Computed values of electron affinity, ionisation energy and band gap for films that contain silicon

The 7 films that contain silicon in the table below are compared by their electron affinity, ionisation energy and band gap, which were computed with PySCF at the PBEsol level.

```
crystal	crystal structure	film	electron affinity (eV)	ionisation energy (eV)	band gap (eV)
Si3Br(0001)	–	10 Å, H-capped, Br at the surface	4.540	5.1	0.567
SiGe2Pb(11-20)	R3m	4.2 Å	4.547	4.9	0.347
SnGeSiC(11-20)	R3m	3.7 Å	3.996	4.8	0.789
SiGePbC(11-20)	P3m1	3.8 Å	3.826	4.6	0.778
SiGeSn(100)	C2/m	6.2 Å, H-capped	3.476	4.5	1.028
Si3H(0001)	–	10 Å, H-capped, H at the surface	3.675	4.5	0.800
CsSi(001)	Cmcm	7.8 Å	2.114	2.4	0.260
```

Knowing the electron affinity of a crystal in this table does not give a clear indication of its band gap.